Crystals that contain silicon: estimated Vickers hardness, longitudinal speed of sound and transverse speed of sound

Below are calculated estimated Vickers hardness, longitudinal speed of sound and transverse speed of sound for 17 crystals that contain silicon. Method: PET-OMAD-S, program: UPET 0.3.1. Mean atomic mass is listed for reference. It follows from the formula.

```
crystal     structure  estimated Vickers hardness (GPa)  longitudinal speed of sound (km/s)  transverse speed of sound (km/s)  mean atomic mass (u)
Si4GeCN8          R3m                                21                               9.589                              5.68                  22.1
SiGe3Sn2N8       R-3m                                21                               7.777                              4.59                  42.5
Si5GeSnC5          R3                                17                               8.619                              5.16                  32.7
Si4GeSn2C5         Cm                                15                               7.573                              4.48                  40.2
Si8SnC3            Cm                                12                               8.187                              4.78                  31.6
Si10SnC          C222                                 8                               7.421                              4.24                  34.3
Si3C            P-3m1                                 8                               8.148                              4.30                  24.1
Si5Ge2C         P-42m                                 8                               6.927                              3.77                  37.2
Si4Ge3C         P-43m                                 7                               6.436                              3.53                  42.8
Si8Ge3Sn           C2                                 7                               6.128                              3.49                  46.8
Si4Ge5Sn         Imm2                                 6                               5.241                              2.95                  59.4
Si4Ge5Sn        I-4m2                                 6                               5.196                              2.90                  59.4
SiGe10Sn           Pm                                 5                               4.597                              2.62                  72.8
SiSn            P-6m2                                 4                               4.612                              2.56                  73.4
Si7Ge3Sn4         R3m                                 4                               4.726                              2.42                  63.5
SiSn3           P-4m2                                 3                               3.777                              1.97                  96.1
SiSn8C           Imm2                                 3                               3.624                              1.70                  99.0
```

The highest longitudinal speed of sound belongs to Si4GeCN8 (9.589 km/s), the lowest to SiSn8C (3.624 km/s). There is a rough trend. A higher transverse speed of sound usually comes with a higher longitudinal speed of sound. Compare SiGe10Sn and Si7Ge3Sn4: SiGe10Sn has a transverse speed of sound of 2.62 km/s and Si7Ge3Sn4 one of 2.42 km/s, so SiGe10Sn has the higher transverse speed of sound. Its longitudinal speed of sound is lower, though: 4.597 km/s for SiGe10Sn, 4.726 km/s for Si7Ge3Sn4. Averaged over the 9 crystals that contain carbon, the longitudinal speed of sound is 7.392 km/s. For the rest it is 5.257 km/s.